Table of minimum optical phonon frequency and longitudinal speed of sound for crystals of space group P-43m

The following table holds calculated values. It gives the minimum optical phonon frequency and longitudinal speed of sound for 7 crystals of space group P-43m. The calculations used PBEsol in VASP.

```
crystal      min. optical phonon at Γ (cm⁻¹)  longitudinal speed of sound (km/s)
Si3Sn5                                    48                               4.433
Ga4As3N                                   84                               5.068
SiGe7                                     74                               5.309
Ti4PdPt3Si4                              116                               5.691
Si3P4                                    142                               7.420
Zr3GeO8                                  151                               7.705
SnC7                                     304                              10.278
```

- Crystals with a higher longitudinal speed of sound mostly have a higher minimum optical phonon frequency as well.
- Compare SiGe7 with Ga4As3N. The longitudinal speed of sound is higher for SiGe7 (5.309 km/s against 5.068 km/s). The minimum optical phonon frequency is lower for SiGe7 (74 cm⁻¹ against 84 cm⁻¹). This runs against the tendency.
- No crystal in the table has a minimum optical phonon frequency above that of SnC7, which is 304 cm⁻¹. None has a minimum optical phonon frequency below that of Si3Sn5, which is 48 cm⁻¹.